## Properties of crystals that contain sulfur: Debye temperature, bulk modulus and mean nearest-neighbour distance

For 7 crystals that contain sulfur, the Debye temperature, bulk modulus and mean nearest-neighbour distance were computed with revPBE using SIESTA, and the results are given in the table.

| crystal | structure | elastic Debye temperature (K) | bulk modulus (GPa) | mean nearest-neighbour distance (Å) |
|---|---|---|---|---|
| NbSF2 | P4/mmm | 443.64 | 100 | 2.14 |
| Co2NiS4 | C2/m | 407.29 | 93 | 2.27 |
| MgCdSeS | Pmm2 | 232.93 | 45 | 2.57 |
| CdHgSeS | Pmm2 | 163.61 | 45 | 2.65 |
| CaCdSeS | Pmm2 | 163.73 | 38 | 2.69 |
| HgS | rock salt | 192.22 | 79 | 2.78 |
| Pb2SeS | P3m1 | 170.91 | 29 | 3.00 |

At 100 GPa, NbSF2 has the highest bulk modulus in the table, and Pb2SeS, at 29 GPa, has the lowest. As a rule, though with some exceptions, the bulk modulus is lower for crystals whose mean nearest-neighbour distance is larger. Against this tendency, the bulk modulus of HgS is higher than that of MgCdSeS, 79 GPa as opposed to 45 GPa, even though HgS has the larger mean nearest-neighbour distance of the two (2.78 Å as opposed to 2.57 Å).